Calculated work function and density of states near the Fermi level of films with (110) faces

For 7 films with (110) faces we computed the work function and density of states near the Fermi level at the RPBE level in PySCF. The results are given in the following table. We took structures that had already been relaxed with PBEsol.

| crystal | crystal structure | film | work function (eV) | DOS within 0.2 eV of the Fermi level (states/eV per atom) |
|---|---|---|---|---|
| LiPb(110) | – | 10 Å, Pb at the surface | 4.215 | 0.46 |
| Li(110) | – | 10 Å, Li at the surface | 3.484 | 0.49 |
| W(110) | bcc | 4.5 Å | 4.518 | 0.95 |
| Sn(110) | I4_1/amd | 6.2 Å | 3.957 | 0.95 |
| Ta(110) | bcc | 11.6 Å | 4.828 | 1.30 |
| TaNb(110) | CsCl type | 13.9 Å | 4.672 | 1.30 |
| La(110) | fcc | 10.9 Å | 2.657 | 1.39 |

For this set of crystals, knowing the density of states near the Fermi level tells us little about the work function. The density of states near the Fermi level is highest for La(110) (1.39 states/eV per atom) and lowest for LiPb(110) (0.46 states/eV per atom).